Crystals of space group I-42d compared by mean nearest-neighbour distance, density and maximum zone-centre phonon frequency without LO shift

For 6 crystals of space group I-42d, the mean nearest-neighbour distance, density and maximum zone-centre phonon frequency without LO shift were calculated in the unnamed plane-wave code at the r2SCAN level and are listed below.

```json
[
  {"crystal": "Hg2TeSe", "mean nearest-neighbour distance (Å)": 2.7279, "density (g/cm³)": 7.78, "max. phonon at Γ, no LO shift (cm⁻¹)": 161.9},
  {"crystal": "ZnSnSb2", "mean nearest-neighbour distance (Å)": 2.6925, "density (g/cm³)": 5.63, "max. phonon at Γ, no LO shift (cm⁻¹)": 199.6},
  {"crystal": "CdSnAs2", "mean nearest-neighbour distance (Å)": 2.6337, "density (g/cm³)": 5.57, "max. phonon at Γ, no LO shift (cm⁻¹)": 226.3},
  {"crystal": "MgHgSe2", "mean nearest-neighbour distance (Å)": 2.5986, "density (g/cm³)": 5.71, "max. phonon at Γ, no LO shift (cm⁻¹)": 287.8},
  {"crystal": "NaAlS2", "mean nearest-neighbour distance (Å)": 2.3872, "density (g/cm³)": 2.10, "max. phonon at Γ, no LO shift (cm⁻¹)": 451.3},
  {"crystal": "GaAlP2", "mean nearest-neighbour distance (Å)": 2.3664, "density (g/cm³)": 3.23, "max. phonon at Γ, no LO shift (cm⁻¹)": 445.2}
]
```

By and large, mean nearest-neighbour distance decreases as maximum zone-centre phonon frequency without LO shift increases across these crystals. Compare NaAlS2 with GaAlP2. The maximum zone-centre phonon frequency without LO shift of NaAlS2 is higher (451.3 cm⁻¹ against 445.2 cm⁻¹), yet its mean nearest-neighbour distance (2.3872 Å) is larger than that of GaAlP2 (2.3664 Å). Of all entries, Hg2TeSe has the largest mean nearest-neighbour distance at 2.7279 Å, while GaAlP2 has the smallest at 2.3664 Å.